### Computed distance to the site's neighbours, maximum gap near the Fermi level and change in volume per atom for point defects in crystals that contain titanium

Calculations with r2SCAN in VASP give the distance to the site's neighbours, maximum gap near the Fermi level and change in volume per atom of 14 point defects in crystals that contain titanium, collected in the table.

\begin{tabular}{lrrrrr}
\hline
crystal & crystal structure & defect & mean distance to neighbours (Å) & max. gap near the Fermi level (eV) & change in volume (\%) \\
\hline
TiSn3S8 & R-3m & N-doped, cell of 24 atoms & 2.0516 & 0.820 & -2.55 \\
Ti2GaCuO6 & R3 & Co-doped, cell of 40 atoms & 2.1053 & 0.627 & -0.21 \\
SrTiO3 & I4/mcm & 4.17\% N & 1.9614 & 1.631 & 0.57 \\
Ti3GeO8 & P2/m & 12.5\% H & 2.0520 & 2.115 & 0.75 \\
TiSi4C5 & R3m & Al-doped, cell of 40 atoms & 1.9940 & 0.856 & 0.86 \\
La2Ti2O7 & Fd-3m & Sn-doped, cell of 44 atoms & 2.0753 & 3.425 & 1.10 \\
TiSiC2 & P3m1 & 6.25\% B & 2.0299 & 0.539 & 1.26 \\
Ba2TiSnO6 & Fm-3m & Bi-doped, cell of 40 atoms & 2.1788 & 0.881 & 2.30 \\
HfTiO4 & C2/m & 16.7\% Bi & 2.2162 & 1.825 & 3.38 \\
BaSr2Ti3O9 & P-3m1 & Cl-doped, cell of 30 atoms & 2.4147 & 2.134 & 4.38 \\
TiSn3Se4S4 & Cm & 12.5\% P & 2.3522 & 0.245 & 4.90 \\
TiO2 & I4\_1/amd & 25\% Sb & 2.0125 & 3.008 & 5.42 \\
Sr3HfTi2O9 & P-3m1 & Bi-doped, cell of 30 atoms & 2.1646 & 1.325 & 5.59 \\
SrTi2PbO6 & Pmm2 & 16.7\% N & 2.0621 & 1.248 & 12.06 \\
\hline
\end{tabular}

Among these crystals, the maximum gap near the Fermi level of Sn-doped La2Ti2O7 is largest, at 3.425 eV. That of TiSn3Se4S4 with 12.5% P is smallest, at 0.245 eV. No consistent trend connects the maximum gap near the Fermi level with the change in volume per atom here. For the 10 crystals that contain oxygen, the maximum gap near the Fermi level averages 1.822 eV, compared with 0.615 eV for the rest.